## Mean nearest-neighbour distance and formation energy across crystals of two elements

For 9 crystals of two elements, the mean nearest-neighbour distance and formation energy given here were computed with MS2, using VASP 6.6.1.

```
crystal,structure,mean nearest-neighbour distance (Å),formation energy (eV/atom)
Sn3N4,P6_3/m,2.032,0.20
ZnPb3,P6_3/mmc,3.277,0.15
Si3P4,Fd-3m,2.306,0.00
GeSe,rock salt,2.791,-0.19
Ta3Sb,Pm-3n,2.695,-0.19
NbZn2,cubic Laves,2.628,-0.22
OsSi,CsCl type,2.540,-0.25
ZrN,rock salt,2.287,-1.88
SrCl2,Pnnm,2.901,-2.60
```

At 3.277 Å, the mean nearest-neighbour distance of ZnPb3 is the largest listed, whereas that of Sn3N4, at 2.032 Å, is the smallest. Whatever the formation energy, the mean nearest-neighbour distance varies without any evident dependence on it in this set.